Calculations with PBEsol in Quantum ESPRESSO 7.5 gave the effective electron mass and volume per atom of 16 crystals of space group C2/c that contain oxygen, which are collected in the table below.

| crystal | electron mass (mₑ) | volume per atom (Å³) |
|---|---|---|
| Ga2Ge2O7 | 0.30 | 12.1 |
| Al2Ge2O7 | 0.38 | 11.6 |
| NaMgBO3 | 0.46 | 10.0 |
| Sc2Ge2O7 | 0.57 | 12.4 |
| NbAg3O4 | 1.94 | 14.9 |
| Cu2GeO2 | 0.47 | 12.3 |
| MgZnGe2O6 | 0.31 | 11.1 |
| NaZnBO3 | 0.45 | 10.1 |
| GaCuW2O8 | 1.85 | 10.7 |
| CaPb2O5 | 0.21 | 15.4 |
| Y2ZrO5 | 2.42 | 14.0 |
| CaSn2O5 | 0.29 | 14.0 |
| NaCaBO3 | 0.52 | 12.3 |
| BiSbO4 | 0.71 | 13.1 |
| SnO2 | 0.28 | 16.0 |
| SiO2 | 0.55 | 15.1 |

Within this table, the volume per atom showed no consistent dependence on the effective electron mass. Of the crystals in the table, Y2ZrO5 had the largest effective electron mass, at 2.42 mₑ, and CaPb2O5 the smallest, at 0.21 mₑ.